Table of formation energy, mean nearest-neighbour distance and density of states near the Fermi level for crystals that contain niobium

What follows is a table of formation energy, mean nearest-neighbour distance and density of states near the Fermi level for 9 crystals that contain niobium, computed with PBEsol in VASP.

```
crystal              formation energy (eV/atom)  mean nearest-neighbour distance (Å)  DOS within 0.2 eV of the Fermi level (states/eV per atom)
Ti2Nb2CN3 (Cmmm)                          -1.40                                 2.14                                                      0.395
Sc3NbN4 (Pm-3m)                           -1.95                                 2.21                                                      0.205
NbCrGe (P-62m)                            -0.33                                 2.50                                                      0.564
Nb3V3Si2 (R32)                            -0.42                                 2.50                                                      1.411
NbInS4 (R-3m)                             -0.57                                 2.55                                                      0.472
ScNbSi4 (I4/mmm)                          -0.25                                 2.59                                                      0.542
Nb2MnFe (P4/mmm)                          -0.12                                 2.62                                                      0.785
HfNbIr6 (Fm-3m)                           -0.73                                 2.76                                                      0.525
TaNb2 (cubic Laves)                        0.12                                 2.83                                                      0.780
```

There is a tendency for a higher density of states near the Fermi level to go with a higher formation energy. It is a tendency, not a strict rule. An example that does not fit is Nb3V3Si2, whose density of states near the Fermi level of 1.411 states/eV per atom is higher than the 0.542 states/eV per atom of ScNbSi4, while its formation energy, at -0.42 eV/atom, is lower than the -0.25 eV/atom of ScNbSi4. Nb3V3Si2 has the highest density of states near the Fermi level in the table, at 1.411 states/eV per atom. The lowest density of states near the Fermi level belongs to Sc3NbN4, at 0.205 states/eV per atom.